The table lists the shear modulus, elastic constant C13 and elastic constant C33 of 14 crystals that contain sulfur. The values were calculated with Stillinger-Weber in LAMMPS 22 Jul 2025.

```
crystal,shear modulus (GPa),C13 (GPa),C33 (GPa)
Zn3Cd2Te2S3 (R3m),33,50,117
Zn6TeSe4S (P3m1),33,50,116
Zn5CdSe3S3 (P3m1),35,49,135
Hg4Te2SeS (P-42m),17,41,67
ZnCd2Se2S (I-4m2),33,40,94
Hg3TeSeS (P3m1),17,38,82
ZnCd3SeS3 (R3m),38,36,124
Cd4Hg4TeSe4S3 (R3m),26,35,96
Zn2Cd5Se6S (R3m),31,33,100
Cd5TeS4 (R3m),35,32,110
Cd5HgSe4S2 (P3m1),32,32,104
ZnCd4Te3S2 (R3m),24,31,91
Cd3TeSeS (P3m1),28,30,97
Cd8TeSe4S3 (R3m),32,30,104
```

The elastic constant C33 and the shear modulus tend to rise together. A higher elastic constant C33 usually goes with a higher shear modulus. Zn2Cd5Se6S and ZnCd2Se2S are an exception. Zn2Cd5Se6S has the higher elastic constant C33 (100 GPa against 94 GPa). Yet its shear modulus is lower, at 31 GPa against 33 GPa.

The calculations say nothing about whether every crystal here can be made. Some have so far been described only on paper.